Calculated values of lattice parameter a and elastic constant C44 for crystals of the CsCl type

The following table gives the lattice parameter a and elastic constant C44 for 9 crystals of the CsCl type. These values come from rev-vdW-DF2 calculations carried out in CP2K.

```json
[
  {"crystal": "AlNi", "a (Å)": 2.883, "C44 (GPa)": 117.6},
  {"crystal": "OsSi", "a (Å)": 2.956, "C44 (GPa)": 91.0},
  {"crystal": "AlIr", "a (Å)": 3.009, "C44 (GPa)": 130.1},
  {"crystal": "TiOs", "a (Å)": 3.082, "C44 (GPa)": 125.9},
  {"crystal": "ScPt", "a (Å)": 3.283, "C44 (GPa)": 58.5},
  {"crystal": "ZrZn", "a (Å)": 3.324, "C44 (GPa)": 71.1},
  {"crystal": "ScZn", "a (Å)": 3.333, "C44 (GPa)": 66.8},
  {"crystal": "YZn", "a (Å)": 3.559, "C44 (GPa)": 43.6},
  {"crystal": "LaZn", "a (Å)": 3.761, "C44 (GPa)": 33.6}
]
```

A larger lattice parameter a is, in most cases, accompanied by a lower elastic constant C44. Compared with AlNi, AlIr has a larger lattice parameter a (3.009 Å against 2.883 Å) but a higher elastic constant C44 (130.1 GPa against 117.6 GPa), contrary to the trend. The comparison of TiOs with OsSi gives another counterexample. Of the two, TiOs has the larger lattice parameter a, 3.082 Å against 2.956 Å. Its elastic constant C44, however, is higher than that of OsSi, 125.9 GPa against 91.0 GPa.